Listed here are the density of states near the Fermi level and Fermi velocity of 13 crystals that contain silicon, as obtained from TPSS calculations run in VASP. We took the crystal structures from an earlier relaxation with PBEsol. The mean atomic mass is given by the formula of each crystal and was not computed.

| crystal | DOS within 0.2 eV of the Fermi level (states/eV per atom) | mean atomic mass (u) | mean Fermi velocity (×10⁵ m/s) |
|---|---|---|---|
| ZrVSiGe (Pmm2) | 0.824 | 60.7 | 3.152 |
| Ti2SiGe (Pmmm) | 0.573 | 49.1 | 3.877 |
| TiNbSi2 (Pmm2) | 0.571 | 49.2 | 4.684 |
| TiTaSi2 (Pmm2) | 0.537 | 71.2 | 5.028 |
| ZrTiSiGe (Pmmm) | 0.511 | 60.0 | 4.093 |
| PdSiC (half-Heusler) | 0.483 | 48.8 | 5.183 |
| NbSiC2 (R3m) | 0.449 | 36.3 | 3.417 |
| LaPt2Si (R-3m) | 0.441 | 139.3 | 6.305 |
| CoSiC (half-Heusler) | 0.426 | 33.0 | 5.211 |
| HfTiSiC (R3m) | 0.384 | 66.6 | 4.923 |
| SiSn2C (Pmm2) | 0.309 | 69.4 | 7.546 |
| NiSiC (half-Heusler) | 0.290 | 32.9 | 4.962 |
| TaSi2 (I4/mmm) | 0.272 | 79.0 | 7.706 |

There is a tendency for the density of states near the Fermi level to be lower when the Fermi velocity is higher. Compare LaPt2Si with NiSiC. The Fermi velocity of LaPt2Si is higher (6.305 ×10⁵ m/s against 4.962 ×10⁵ m/s), while its density of states near the Fermi level is higher (0.441 states/eV per atom against 0.290 states/eV per atom), contrary to the tendency.